**Point defects in crystals that contain antimony: calculated distance to the site's neighbours and maximum gap near the Fermi level**

The table lists the distance to the site's neighbours and maximum gap near the Fermi level of 12 point defects in crystals that contain antimony, calculated with LDA in CP2K.

```
crystal,crystal structure,defect,mean distance to neighbours (Å),max. gap near the Fermi level (eV)
BiSbTe3,–,"25% Pb, sheet",3.16,0.51
GeSb2Te4,–,"25% Pb, sheet",3.13,0.59
Sb4Te3Se3,–,"Cl-doped, sheet, cell of 20 atoms",2.87,0.26
Al2GaIn2Sb5,Cm,25% Hg,2.76,0.25
InAlSb2,R3m,"Cd-doped, −1% biaxial strain in the (0001) plane, cell of 28 atoms",2.74,0.52
Al5GaSb6,Cm,8.33% Te,2.73,0.89
Al5InSb6,Pm,16.7% Sn,2.67,0.54
BiSb3Te5Se,R3m,"P-doped, cell of 30 atoms",2.64,0.21
Zr3Ni3Sb4,I-43d,6.25% Sn,2.51,0.36
Al2SbAs,F-43m,12.5% Si,2.44,0.60
Cs2AgSbBr6,Fm-3m,"S-doped, cell of 30 atoms",2.40,0.48
BSb,zinc blende,"C-doped, cell of 54 atoms",2.25,0.37
```

Of the crystals listed, BiSbTe3 with 25% Pb has the largest distance to the site's neighbours (3.16 Å) and C-doped BSb the smallest (2.25 Å). In this table, the distance to the site's neighbours and the maximum gap near the Fermi level show no clear relation. The mean distance to the site's neighbours is 2.95 Å for the 4 crystals that contain tellurium and 2.56 Å for all others.